Calculations with vdW-DF-cx in SIESTA 5.4.2 supply the lattice parameter a, band gap and formation energy of 7 crystals with the half-Heusler structure that contain germanium, and these values make up the table below. Unlike the other columns, the mean atomic mass is not calculated but obtained from the formula of each crystal.

| crystal | a (Å) | band gap (eV) | mean atomic mass (u) | formation energy (eV/atom) |
|---|---|---|---|---|
| HfNiGe | 5.8214 | 0.63 | 103.3 | -0.755 |
| LiTlGe | 6.5083 | 0.00 | 94.6 | -0.080 |
| LiInGe | 6.3649 | 0.00 | 64.8 | -0.251 |
| SrMgGe | 7.0107 | 0.86 | 61.5 | -0.513 |
| CoSiGe | 5.5097 | 0.00 | 53.2 | -0.254 |
| LiGaGe | 6.0347 | 0.00 | 49.8 | -0.287 |
| CaMgGe | 6.7589 | 0.91 | 45.7 | -0.557 |

The formation energy ranges from -0.755 eV/atom for HfNiGe to -0.080 eV/atom for LiTlGe. In most cases, the crystals whose formation energy is higher are those whose band gap is smaller. The tendency does not hold in every case. Compare SrMgGe and HfNiGe: the former has the higher formation energy (-0.513 eV/atom against -0.755 eV/atom), but its band gap is larger (0.86 eV against 0.63 eV). Consider the series LiGaGe -0.287 eV/atom, LiInGe -0.251 eV/atom, LiTlGe -0.080 eV/atom. Only one element is exchanged, moving down a group, and the formation energy increases with every step.